The 13 point defects in crystals that contain rubidium in the following table were each treated with SevenNet-0 in SevenNet, and the table shows the calculated defect formation energy and maximum shift of a host atom.

```json
[
  {"crystal": "CsRb4Ca2As3", "crystal structure": "I4/mmm", "defect": "As vacancy (4-fold site), cell of 29 atoms", "defect formation energy (eV)": 2.63, "max. shift of a host atom (Å)": 0.24},
  {"crystal": "RbLaS2", "crystal structure": "R-3m", "defect": "Rb vacancy, −2% biaxial strain in the (0001) plane, cell of 27 atoms", "defect formation energy (eV)": 2.19, "max. shift of a host atom (Å)": 0.11},
  {"crystal": "RbKAl2F8", "crystal structure": "Cmmm", "defect": "F vacancy (site 3 of 3), cell of 23 atoms", "defect formation energy (eV)": 5.36, "max. shift of a host atom (Å)": 0.21},
  {"crystal": "RbClO3", "crystal structure": "R3m", "defect": "O vacancy, cell of 34 atoms", "defect formation energy (eV)": 0.81, "max. shift of a host atom (Å)": 0.22},
  {"crystal": "RbMgF3", "crystal structure": "cubic perovskite", "defect": "Rb vacancy, cell of 39 atoms", "defect formation energy (eV)": 4.90, "max. shift of a host atom (Å)": 0.06},
  {"crystal": "Rb6AsP", "crystal structure": "P-6m2", "defect": "Rb vacancy (next to 1 As, 3 P and 7 Rb), cell of 23 atoms", "defect formation energy (eV)": 0.14, "max. shift of a host atom (Å)": 0.61},
  {"crystal": "RbLiSe", "crystal structure": "P4/nmm", "defect": "Li vacancy, cell of 23 atoms", "defect formation energy (eV)": 2.21, "max. shift of a host atom (Å)": 0.18},
  {"crystal": "RbKMg2F6", "crystal structure": "P4/mmm", "defect": "K-on-Mg antisite, cell of 30 atoms", "defect formation energy (eV)": 6.32, "max. shift of a host atom (Å)": 0.30},
  {"crystal": "Cs3RbF4", "crystal structure": "Pm-3m", "defect": "F vacancy (next to 4 Cs and 2 Rb), cell of 31 atoms", "defect formation energy (eV)": 3.63, "max. shift of a host atom (Å)": 0.30},
  {"crystal": "CsRbClF", "crystal structure": "P4mm", "defect": "F vacancy, cell of 31 atoms", "defect formation energy (eV)": 3.26, "max. shift of a host atom (Å)": 1.17},
  {"crystal": "Rb4TeS", "crystal structure": "R-3m", "defect": "Rb vacancy (4-fold site), cell of 23 atoms", "defect formation energy (eV)": 1.88, "max. shift of a host atom (Å)": 0.43},
  {"crystal": "Rb2Ca2SbAs", "crystal structure": "P4mm", "defect": "As-on-Sb antisite, +1.5% biaxial strain in the (001) plane, cell of 24 atoms", "defect formation energy (eV)": -0.09, "max. shift of a host atom (Å)": 0.15},
  {"crystal": "Rb2SnF6", "crystal structure": "P-3", "defect": "F vacancy, cell of 26 atoms", "defect formation energy (eV)": 3.94, "max. shift of a host atom (Å)": 0.50}
]
```

For this set of crystals, the defect formation energy neither rises nor falls consistently with the maximum shift of a host atom. The 6 crystals that contain fluorine have a mean defect formation energy of 4.57 eV, compared with 1.40 eV for the others. The K-on-Mg antisite in RbKMg2F6 has the highest defect formation energy in the table, at 6.32 eV, whereas the lowest defect formation energy belongs to the As-on-Sb antisite in Rb2Ca2SbAs, at -0.09 eV. All defects are neutral, and their energies refer to atoms exchanged with the pure elements.